# Table of minimum direct gaps for crystals of three elements

This table gives the minimum direct gaps of 8 crystals of three elements, as obtained from PBE0 calculations carried out in VASP. We did not relax the structures again. They had already been relaxed with r2SCAN. The mean atomic mass in the table is not a result of the calculations. It follows directly from the chemical formula.

```
crystal                    mean atomic mass (u)  minimum direct gap (eV)
Sc2Ti2O7 (Fd-3m)                           27.1                     4.67
MgSnO3 (P4mm)                              38.2                     3.64
InAsS4 (I-4)                               53.0                     4.10
CaHfO3 (cubic perovskite)                  53.3                     6.48
Be2TeSe (I-42d)                            56.1                     3.62
Na4HgAs2 (R-3m)                            63.2                     2.01
Ga3SbAs2 (I-4m2)                           80.1                     1.48
CsCuBr3 (C222_1)                           87.2                     1.39
```

Looking down the table, one sees that the minimum direct gap mostly runs opposite to the mean atomic mass: crystals with a higher mean atomic mass usually have a smaller minimum direct gap. A comparison of CaHfO3 with MgSnO3 runs against this tendency: CaHfO3 has a higher mean atomic mass (53.3 u against 38.2 u), and yet its minimum direct gap, 6.48 eV, is larger than the 3.64 eV of MgSnO3.